# Minimum optical phonon frequency, lattice parameter a and elastic constant C12 for a set of crystals of space group P-62m that contain lead

The following table gives calculated values for 6 crystals of space group P-62m that contain lead: the minimum optical phonon frequency, lattice parameter a and elastic constant C12, obtained with MACE-MPA-0 in MACE.

```
crystal      min. optical phonon at Γ (cm⁻¹)  a (Å)  C12 (GPa)
Ti3Co3Si2Pb                            89.17   6.32       92.9
Ni6Pb2B                                51.86   6.71      114.2
Li6PtPb2                               13.67   7.96       15.4
Li6FePb2                              -30.57   8.15       12.2
Li6NiPb2                               21.72   7.91       13.9
Mg10CdPb                               46.28   5.56       28.2
```

There is a general trend in the table. When the elastic constant C12 is higher, the minimum optical phonon frequency is in most cases higher as well. Compare Ni6Pb2B with Ti3Co3Si2Pb: the elastic constant C12 is higher for Ni6Pb2B (114.2 GPa) than for Ti3Co3Si2Pb (92.9 GPa), while the minimum optical phonon frequency of Ni6Pb2B (51.86 cm⁻¹) is lower than that of Ti3Co3Si2Pb (89.17 cm⁻¹). This is an exception to the tendency. If we take only the 3 crystals that contain lithium, the mean minimum optical phonon frequency is 1.61 cm⁻¹. The crystals outside this group give a mean of 62.44 cm⁻¹.

Imaginary phonon frequencies appear in the table as negative values. Their presence means that the structure, in the form given, is not stable.